### Density of states near the Fermi level and maximum atomic spin moment for a set of point defects in crystals that contain oxygen

Calculated density of states near the Fermi level and maximum atomic spin moment are given for 6 point defects in crystals that contain oxygen. The calculations used LDA and were run in VASP. Structures were taken from a prior relaxation with r2SCAN.

```
crystal,crystal structure,defect,DOS within 0.4 eV of the Fermi level (states/eV per atom),max. spin moment of an atom (μB)
BaRu2O6,P-31m,"Co-doped, cell of 27 atoms",0.7,0.000
VO2,P4_2/mnm,"Ti-doped, cell of 24 atoms",0.6,1.124
ScMnAsO,P4/nmm,"Sc interstitial, cell of 33 atoms",0.5,1.892
CaRuPb2O6,R-3,"Ca-on-Pb antisite, cell of 30 atoms",0.5,1.179
Sr2AlMoO6,Fm-3m,"O vacancy, cell of 39 atoms",0.4,1.534
Mg2VO4,spinel,12.5% Cl,0.4,1.569
```

The largest maximum atomic spin moment in the table belongs to the Sc interstitial in ScMnAsO (1.892 μB), the smallest to Co-doped BaRu2O6 (0.000 μB). There is a tendency for the density of states near the Fermi level to be lower in crystals whose maximum atomic spin moment is larger, with some exceptions. A counterexample is the Sc interstitial in ScMnAsO against the O vacancy in Sr2AlMoO6: its maximum atomic spin moment is larger (1.892 μB against 1.534 μB), but its density of states near the Fermi level of 0.5 states/eV per atom is higher than the 0.4 states/eV per atom of the O vacancy in Sr2AlMoO6.